For 7 crystals that contain bismuth I have put together the mean nearest-neighbour distance, density and band gap below. None of these numbers are measured. They come from optB88-vdW calculations run in SIESTA.

| crystal | mean nearest-neighbour distance (Å) | density (g/cm³) | band gap (eV) |
|---|---|---|---|
| PdBiSe (P2_13) | 2.7248 | 9.1 | 0.000 |
| Bi3As (Cm) | 2.9275 | 8.8 | 0.000 |
| Sn2Pb4Bi2O13 (Imm2) | 2.1917 | 8.3 | 0.702 |
| V2Fe2BiAs (P-4m2) | 2.4658 | 8.7 | 0.240 |
| AlBiS3 (R3c) | 2.4986 | 5.0 | 1.342 |
| TaBi2SbF2 (P-6m2) | 2.8273 | 10.1 | 0.000 |
| Ni2SnBi (P-3m1) | 2.6096 | 9.9 | 0.000 |

As a rough guide, the crystals whose band gap is larger are mostly the ones whose density is lower. Of the crystals in the table, TaBi2SbF2 has the highest density (10.1 g/cm³) and AlBiS3 the lowest density (5.0 g/cm³).